The table lists the substitution energy, density of states near the Fermi level and distance to the site's neighbours of 13 bromine-doped crystals. All values were calculated with r2SCAN in VASP.

\begin{tabular}{lrrrrr}
\hline
crystal & crystal structure & defect & substitution energy (eV) & DOS within 0.4 eV of the Fermi level (states/eV per atom) & mean distance to neighbours (Å) \\
\hline
HfC & rock salt & Br-doped, cell of 32 atoms & 2.7 & 0.19 & 2.55 \\
Zr2As3Se & P4mm & Br-doped, cell of 24 atoms & 0.9 & 0.25 & 2.93 \\
Cd3TeSe2 & P-3m1 & Br-doped, cell of 24 atoms & -1.5 & 0.10 & 3.05 \\
ScS & rock salt & Br-doped, cell of 32 atoms & 2.2 & 0.53 & 2.84 \\
Re3MoTe4S4 & R3m & Br-doped, cell of 24 atoms & 1.7 & 0.19 & 2.52 \\
LaTe & rock salt & Br-doped, cell of 32 atoms & 0.7 & 0.69 & 3.25 \\
InAuTe2 & R3m & Br-doped, cell of 28 atoms & 0.1 & 0.18 & 3.22 \\
Zr6FeTe2 & P-62m & Br-doped, cell of 27 atoms & 1.4 & 0.79 & 2.98 \\
RuO2 & P4\_2/mnm & Br-doped, cell of 24 atoms & 4.0 & 0.60 & 2.30 \\
PtBiTe & P2\_13 & Br-doped, cell of 24 atoms & 0.3 & 0.41 & 2.89 \\
ZrHfGe2S2 & P4mm & Br-doped, cell of 24 atoms & 1.8 & 0.22 & 2.84 \\
CuAsS & Pnma & Br-doped, cell of 24 atoms & 0.8 & 0.18 & 2.63 \\
Nb2PC & P6\_3/mmc & Br-doped, cell of 32 atoms & 2.1 & 0.36 & 2.73 \\
\hline
\end{tabular}

The smallest distance to the site's neighbours belongs to Br-doped RuO2 (2.30 Å). The largest belongs to Br-doped LaTe (3.25 Å). The substitution energy and the distance to the site's neighbours tend to move in opposite directions. A higher substitution energy usually goes with a smaller distance to the site's neighbours.

Br-doped ScS and Br-doped Re3MoTe4S4 go against this trend. Br-doped ScS has the higher substitution energy of the two, 2.2 eV against 1.7 eV. Yet its distance to the site's neighbours is larger: 2.84 Å against 2.52 Å. Br-doped ZrHfGe2S2 and Br-doped CuAsS also break the trend. Br-doped ZrHfGe2S2 has the higher substitution energy, 1.8 eV compared with 0.8 eV. But its distance to the site's neighbours, 2.84 Å, is larger than the 2.63 Å of Br-doped CuAsS. We can split the table in two. The 6 crystals that contain tellurium average 2.98 Å in distance to the site's neighbours. The others average 2.69 Å.

The energies are for neutral defects. Atoms are taken from or given to the pure elements.